Using GPAW with PBEsol, shear modulus and Poisson's ratio were calculated for 8 crystals of two elements. The table gives the results. The mean atomic mass is not a calculated result. It follows directly from the formula.

```
crystal             shear modulus (GPa)  Poisson's ratio  mean atomic mass (u)
Au3Sn (Cu3Au type)                    9           0.4685                177.41
NiSe (NiAs type)                     30           0.3992                 68.83
AlAs (wurtzite)                      38           0.2772                 50.95
PbO (rock salt)                      38           0.3306                111.60
LaS (rock salt)                      43           0.2929                 85.48
LiPd7 (Fm-3m)                        60           0.3509                 93.99
Fe3Au (Cu3Au type)                   72           0.3333                 91.13
TiAl3 (Cu3Au type)                   74           0.2297                 32.20
```

At 0.4685, the Poisson's ratio of Au3Sn is the highest in the set, while TiAl3 sits at the bottom with 0.2297. The Poisson's ratio mostly follows the mean atomic mass: the higher the one, the higher the other, with some exceptions. Compare PbO with NiSe. The mean atomic mass of PbO is 111.60 u, that of NiSe 68.83 u, and yet the Poisson's ratio of PbO (0.3306) is lower than that of NiSe (0.3992).